Crystals of space group Immm: maximum atomic spin moments

This table covers 16 crystals of space group Immm. It gives their maximum atomic spin moments, calculated with PBE. The program was CP2K. A relaxation with PBEsol preceded these calculations. Unlike the other columns, the mean atomic mass follows from the formula.

| crystal | mean atomic mass (u) | max. spin moment of an atom (μB) |
|---|---|---|
| Ni2Pd | 74.60 | 0.7 |
| Hf2TiS6 | 66.36 | 0.0 |
| Co2Cu3 | 61.70 | 1.6 |
| W2MoSnO8 | 59.19 | 0.0 |
| Fe2Ni | 56.79 | 2.6 |
| MnFe2Co | 56.39 | 2.2 |
| NbVIr2O8 | 54.69 | 0.0 |
| Fe2WB4 | 48.40 | 0.8 |
| TaFe2B4 | 47.98 | 1.1 |
| Nb2CrCN2 | 46.31 | 2.6 |
| Nb2MoSnO8 | 44.04 | 0.0 |
| NbVRu2O8 | 39.50 | 0.5 |
| WMoSi2O8 | 38.66 | 0.0 |
| Ti3TaO8 | 37.71 | 0.3 |
| Ti2MoSnO8 | 36.53 | 1.6 |
| Ti2CrN3 | 31.63 | 2.4 |

For the 7 crystals that contain oxygen, the maximum atomic spin moment averages 0.3 μB. The remaining crystals average 1.6 μB. Sorting by mean atomic mass gives no clear order in the maximum atomic spin moment.